The following table gives calculated values of the volume per atom and bulk modulus for 10 crystals of space group P2/m. All calculations were carried out with SevenNet-l3i5 in SevenNet.

<table>
<tr><th>crystal</th><th>volume per atom (Å³)</th><th>bulk modulus (GPa)</th></tr>
<tr><td>Zr2GeSnO8</td><td>12.276</td><td>192.1</td></tr>
<tr><td>CoNi2IrSi8</td><td>13.712</td><td>150.8</td></tr>
<tr><td>Zr6HfTiN8</td><td>11.902</td><td>242.6</td></tr>
<tr><td>Mn3Co2Pt5</td><td>14.055</td><td>171.2</td></tr>
<tr><td>HfNbRu2O8</td><td>11.673</td><td>234.1</td></tr>
<tr><td>ZnHgPb6S8</td><td>27.360</td><td>28.8</td></tr>
<tr><td>Ge6Se5S</td><td>22.510</td><td>56.4</td></tr>
<tr><td>LuScF6</td><td>13.162</td><td>95.4</td></tr>
<tr><td>Co3Ni5</td><td>10.748</td><td>214.5</td></tr>
<tr><td>MnCrB8</td><td>7.343</td><td>203.0</td></tr>
</table>

The largest volume per atom in the table was that of ZnHgPb6S8, 27.360 Å³, and the smallest was that of MnCrB8, 7.343 Å³. As a tendency, the volume per atom decreased across the table as the bulk modulus increased. An exception was found in Zr6HfTiN8 and MnCrB8. Although the bulk modulus was higher for Zr6HfTiN8 (242.6 GPa) than for MnCrB8 (203.0 GPa), the volume per atom of Zr6HfTiN8 was larger: 11.902 Å³ against 7.343 Å³. The tendency was likewise broken by Mn3Co2Pt5 when set beside LuScF6. Its bulk modulus was higher, 171.2 GPa as opposed to 95.4 GPa for LuScF6, while its volume per atom was larger, 14.055 Å³ as opposed to 13.162 Å³.